PW91 calculations in SIESTA give the work function, density of states near the Fermi level and mean nearest-neighbour distance of the 8 films with (11-20) faces listed here.

```
crystal          crystal structure                     film  work function (eV)  DOS within 0.2 eV of the Fermi level (states/eV per atom)  mean nearest-neighbour distance (Å)
Lu2Mg3Sc(11-20)                  –  10 Å, Sc at the surface                2.56                                                      1.577                               3.1795
Lu2YMg3(11-20)                   –   10 Å, Y at the surface                2.42                                                      1.451                               3.2263
IrRu(11-20)                   R-3m                    6.8 Å                4.30                                                      1.400                               2.5974
LuMg(11-20)                      –  10 Å, Lu at the surface                2.63                                                      1.385                               3.2248
CoCu(11-20)                WC type                    7.4 Å                4.09                                                      1.063                               2.3862
NiAs(11-20)                      –   7 Å, Ni at the surface                4.74                                                      0.642                               2.3583
Zr2CN(11-20)                  R-3m                    6.5 Å                2.78                                                      0.520                               2.1694
SiGe2Pb3(11-20)               P3m1                    6.8 Å                4.07                                                      0.402                               2.7312
```

- The work function ranges from 2.42 eV for Lu2YMg3(11-20) to 4.74 eV for NiAs(11-20).
- As a rule, where the work function is larger, the mean nearest-neighbour distance is smaller.
- Against this tendency, IrRu(11-20) has a larger work function than Zr2CN(11-20) (4.30 eV against 2.78 eV) and yet a larger mean nearest-neighbour distance (2.5974 Å against 2.1694 Å).